This table gives formation energy and mean nearest-neighbour distance for 10 crystals of space group P-3m1 that contain sulfur. The values are not measured. They were calculated with PBE+D3(BJ), using GPAW 26.7.0.

| crystal | formation energy (eV/atom) | mean nearest-neighbour distance (Å) |
|---|---|---|
| Ti2Se3S | −1.2008 | 2.496 |
| Ta4NiS8 | −1.1136 | 2.440 |
| Ga4SeS3 | −0.6835 | 2.387 |
| Pt2SnS6 | −0.4832 | 2.455 |
| Ti3TaS8 | −1.3672 | 2.424 |
| NbSn2S6 | −0.7142 | 2.538 |
| TiTeS | −0.9639 | 2.533 |
| VWS4 | −0.9800 | 2.376 |
| HfTiS4 | −1.5398 | 2.481 |
| HfTi3S8 | −1.4811 | 2.432 |

The highest formation energy in the table belongs to Pt2SnS6 (−0.4832 eV/atom), and the lowest to HfTiS4 (−1.5398 eV/atom). There is no clear trend linking the mean nearest-neighbour distance to the formation energy in this set of crystals. The 5 crystals that contain titanium have a mean formation energy of −1.3106 eV/atom. The mean for the other crystals is −0.7949 eV/atom.